Calculations with GPAW at the PBEsol level supply the mean nearest-neighbour distance, work function and density of states near the Fermi level of the 10 films with (0001) faces that contain silicon assembled in the table.

```
crystal          crystal structure                     film  mean nearest-neighbour distance (Å)  work function (eV)  DOS within 0.2 eV of the Fermi level (states/eV per atom)
HfTaSi4(0001)                    –   9 Å, Hf at the surface                               2.5955                3.60                                                      0.599
VSi2(0001)                  P6_222                    4.2 Å                               2.4341                4.38                                                      0.793
TaAlSi(0001)                     –   9 Å, Al at the surface                               2.5952                4.23                                                      0.547
Ta5Si4Ge6(0001)                  –  11 Å, Si at the surface                               2.5777                4.39                                                      0.668
Mo6SiSn(0001)                    –   9 Å, Si at the surface                               2.6436                4.81                                                      0.538
NbCrSi4(0001)                    –   9 Å, Cr at the surface                               2.4961                4.57                                                      0.672
VCrSi4(0001)                     –   8 Å, Cr at the surface                               2.4232                4.52                                                      0.720
ZrTaSi4(0001)                    –   9 Å, Zr at the surface                               2.5760                3.46                                                      0.598
NbVSi4(0001)                     –   8 Å, Nb at the surface                               2.5030                3.73                                                      0.757
VWSi4(0001)                      –    9 Å, V at the surface                               2.4878                4.17                                                      0.610
```

The highest density of states near the Fermi level in the set belongs to VSi2(0001) (0.793 states/eV per atom), and the lowest to Mo6SiSn(0001) (0.538 states/eV per atom). In most of these crystals a larger mean nearest-neighbour distance is matched by a lower density of states near the Fermi level, although this holds as a tendency rather than a rule. One pair that goes against it is NbVSi4(0001) and VWSi4(0001). Although NbVSi4(0001) has the larger mean nearest-neighbour distance, 2.5030 Å compared with 2.4878 Å, its density of states near the Fermi level of 0.757 states/eV per atom is higher than the 0.610 states/eV per atom of VWSi4(0001). The 4 crystals that contain vanadium have a mean density of states near the Fermi level of 0.720 states/eV per atom, compared with 0.604 states/eV per atom for the remainder.